### Calculated band gaps of crystals of three elements

This table records the band gaps calculated for 9 crystals of three elements. GPAW was used with WC throughout. Structural relaxation had been done beforehand with PBE. The mean atomic mass was taken from the formula and was not calculated.

| crystal | band gap (eV) | mean atomic mass (u) |
|---|---|---|
| CoWP (Pnma) | 0.00 | 91.25 |
| AlSb5P6 (Pm) | 0.00 | 68.47 |
| Na2ZnGe (Cmcm) | 0.00 | 46.00 |
| TiSiGe (Fdd2) | 0.00 | 49.53 |
| Zn3CdS4 (P3m1) | 1.31 | 54.60 |
| CsCu3S2 (P-3m1) | 1.70 | 64.61 |
| ScNbO4 (P-4m2) | 1.85 | 33.64 |
| Si3GeO8 (C2/m) | 3.50 | 23.74 |
| TiSiO4 (F222) | 3.65 | 23.32 |

Of the crystals in the table, 3 contain oxygen. Their band gap averaged 3.00 eV, whereas the others averaged 0.50 eV. Where the band gap was larger, the mean atomic mass was usually lower. CsCu3S2 and Na2ZnGe went against this. With a band gap of 1.70 eV, CsCu3S2 exceeded Na2ZnGe, at 0.00 eV, yet the mean atomic mass of CsCu3S2 was 64.61 u and thus higher than the 46.00 u of Na2ZnGe.